The table below gives the band gap and transverse speed of sound of 19 crystals that contain scandium, all calculated with HSE06 in the unnamed plane-wave code.

| crystal | band gap (eV) | transverse speed of sound (km/s) |
|---|---|---|
| ScCu (CsCl type) | 0.00 | 2.9 |
| Sc3CoCu2 (P-3m1) | 0.00 | 3.0 |
| Mg2Sc6O (Fm-3m) | 0.00 | 4.0 |
| ScHfSn (P4/nmm) | 0.00 | 2.2 |
| ScWO4 (Cmmm) | 0.00 | 3.8 |
| Mg2Sc6N (Fm-3m) | 0.00 | 4.1 |
| Sc3ZnO (Pm-3m) | 0.00 | 4.4 |
| ScCo (CsCl type) | 0.00 | 3.9 |
| MgSc3O (Pm-3m) | 0.00 | 4.7 |
| La3ScO (Pm-3m) | 0.00 | 2.3 |
| YScCO (P6_3mc) | 2.16 | 4.0 |
| ScAgS2 (P3m1) | 2.62 | 2.3 |
| Sc2InCu3O6 (C2/m) | 3.19 | 2.9 |
| CuScO2 (R-3m) | 3.63 | 3.3 |
| ScN (zinc blende) | 3.63 | 3.8 |
| YScO3 (Pmn2_1) | 3.74 | 3.3 |
| Sc3AlN4 (P-43m) | 3.75 | 4.1 |
| ScAl3N4 (P-43m) | 4.47 | 5.2 |
| Sc2TaNbO8 (P2) | 5.37 | 3.6 |

Of the crystals listed, ScAl3N4 has the highest transverse speed of sound, at 5.2 km/s, and ScHfSn the lowest, at 2.2 km/s. No consistent connection between the transverse speed of sound and the band gap can be seen among these crystals. Crystals that contain nitrogen, 4 in number, show a mean transverse speed of sound of 4.3 km/s, compared with 3.4 km/s for the rest.